Computed minimum direct gaps across crystals that contain antimony

Calculations with HSE06 in VASP provided the minimum direct gaps of 18 crystals that contain antimony, which are summarized in the table below. The geometries were taken from an earlier relaxation with PBE. The mean atomic mass requires no calculation of the crystal. It is obtained from the formula alone.

```
crystal              minimum direct gap (eV)  mean atomic mass (u)
Li3SbO4 (Pmn2_1)                       4.383                 25.82
Li3SbTe4O12 (P1)                       3.797                 42.25
SrSb2O6 (P-31m)                        4.567                 47.46
Al5SbAs3P (Imm2)                       1.800                 51.24
LaScSb2O6 (R3m)                        4.699                 52.34
TaSbO5 (Pm)                            3.209                 54.67
AgSbO3 (Fd-3m)                         1.701                 55.53
Mg3Sb2 (P-3m1)                         1.659                 63.29
K2CuSb (Cmcm)                          2.042                 65.88
Cs4BiSbCl12 (P-3m1)                    1.579                 71.54
Ga3SbAsP (Cm)                          0.926                 72.80
K2AgSb (Cmcm)                          2.001                 76.96
Ag3SbS3 (R3c)                          2.377                 77.36
AlGa2Sb3 (Imm2)                        0.955                 88.62
InAlSb2 (R3m)                          0.904                 96.33
CoSb3 (Im-3)                           0.650                106.05
ZnSnSb2 (I-42d)                        0.312                106.90
BaLa3Sb3S (P-6m2)                      1.628                118.93
```

The mean atomic mass and the minimum direct gap tend to move in opposite directions: a higher mean atomic mass usually comes with a smaller minimum direct gap. An exception is found in Ag3SbS3 and Mg3Sb2. The mean atomic mass is 77.36 u for Ag3SbS3 and 63.29 u for Mg3Sb2, so Ag3SbS3 has the higher mean atomic mass, while its minimum direct gap, 2.377 eV, is larger than that of Mg3Sb2, 1.659 eV.

Crystals that contain oxygen, of which there are 6, show a mean minimum direct gap of 3.726 eV, while the other crystals average 1.403 eV. At the upper end of the minimum direct gap column stands LaScSb2O6 with 4.699 eV. At the lower end stands ZnSnSb2 with 0.312 eV.